For 18 point defects in crystals that contain oxygen, the maximum gap near the Fermi level, change in volume per atom and distance to the site's neighbours were calculated with r2SCAN+D3(BJ)-ATM using the unnamed plane-wave code, and the results are given below.

| crystal | crystal structure | defect | max. gap near the Fermi level (eV) | change in volume (%) | mean distance to neighbours (Å) |
|---|---|---|---|---|---|
| MgSb2O6 | P4_2/mnm | Cl-doped, cell of 36 atoms | 1.65 | 5.068 | 2.373 |
| BaZrO3 | cubic perovskite | Br-doped, cell of 40 atoms | 3.55 | 3.260 | 2.514 |
| TiZnO3 | R-3 | Hg-doped, cell of 40 atoms | 3.25 | 2.329 | 2.314 |
| Ta2O5 | Pmmn | 2.5% As | 1.14 | 1.827 | 2.392 |
| SrTiO3 | I4/mcm | Mg-doped, cell of 40 atoms | 2.25 | 1.135 | 2.027 |
| TiSn3O8 | C222 | 16.7% Sb | 2.79 | 1.024 | 2.048 |
| Ba2LaTaO6 | R-3 | F-doped, cell of 30 atoms | 4.26 | 0.779 | 2.265 |
| LiNbO3 | R-3 | Sn-doped, cell of 40 atoms | 4.06 | 0.610 | 2.068 |
| GeO2 | Pbcn | Cu-doped, cell of 24 atoms | 2.04 | 0.568 | 1.928 |
| ThO2 | I4/mmm | F-doped, −2% biaxial strain in the (001) plane, cell of 24 atoms | 4.65 | 0.501 | 2.467 |
| HfO2 | Pbca | 12.5% Zr | 4.46 | 0.271 | 2.154 |
| CaO | rock salt | H-doped, cell of 54 atoms | 4.25 | 0.181 | 2.486 |
| ScTaO4 | P2/c | Re-doped, cell of 24 atoms | 2.09 | -0.215 | 1.973 |
| KNbO3 | Amm2 | F-doped, cell of 40 atoms | 2.06 | -0.506 | 2.213 |
| SrSiO3 | cubic perovskite | Ag-doped, cell of 40 atoms | 3.86 | -0.546 | 2.588 |
| Sr3V2O8 | R-3m | Na-doped, cell of 26 atoms | 3.71 | -0.690 | 2.718 |
| Sr2ZnMoO6 | I4/m | V-doped, cell of 40 atoms | 2.10 | -1.526 | 1.878 |
| In2Ge2O7 | C2/m | Si-doped, cell of 33 atoms | 2.96 | -1.617 | 1.634 |

The change in volume per atom ranges from -1.617 % for Si-doped In2Ge2O7 to 5.068 % for Cl-doped MgSb2O6. In this table, change in volume per atom and distance to the site's neighbours show no clear relation.